Using Quantum ESPRESSO and TPSS, I worked out the band gaps of 6 crystals that contain magnesium. The results are gathered in the table. Before these calculations, I had relaxed the crystal structures with PBEsol. I include the mean atomic mass for reference. It depends only on the formula.

<table>
<tr><th>crystal</th><th>structure</th><th>band gap (eV)</th><th>mean atomic mass (u)</th></tr>
<tr><td>MgZnO2</td><td>P3m1</td><td>1.932</td><td>30.4</td></tr>
<tr><td>SrMg2N2</td><td>P4mm</td><td>1.296</td><td>32.8</td></tr>
<tr><td>MgCdHg4O6</td><td>P3m1</td><td>0.000</td><td>86.3</td></tr>
<tr><td>MgMnPtO4</td><td>Imma</td><td>0.379</td><td>48.3</td></tr>
<tr><td>MgZn4CdO6</td><td>P3m1</td><td>0.485</td><td>41.2</td></tr>
<tr><td>MgSiN2</td><td>I-42d</td><td>3.545</td><td>20.1</td></tr>
</table>

Every crystal's place in the ranking by mean atomic mass mirrors its place in the ranking by band gap.